Below, 13 single layers are listed together with their net spin moment per atom and mean nearest-neighbour distance. All values were obtained from calculations with PBE in Quantum ESPRESSO.

```
crystal	net moment per atom (μB)	mean nearest-neighbour distance (Å)
Mn2SbPSe6	0.800	2.439
MnFeP2S6	0.500	2.145
VMoSe4	0.130	2.509
V2TeSe3	0.333	2.536
ScVTe10	0.063	2.852
Cr2Si2Te5S	0.600	2.433
NiI2	0.666	2.742
NbVS4	0.223	2.407
VSe2	0.332	2.504
CrMoSn2Te6	0.599	2.803
CrCoS2Br2	0.500	2.342
VWSe4	0.095	2.519
FeBiSbTe4	0.571	2.944
```

The net spin moment per atom shows no clear dependence on the mean nearest-neighbour distance among these crystals. Cr2Si2Te5S and NbVS4 are nearly alike in mean nearest-neighbour distance (2.433 Å and 2.407 Å) yet differ clearly in net spin moment per atom (0.600 μB and 0.223 μB).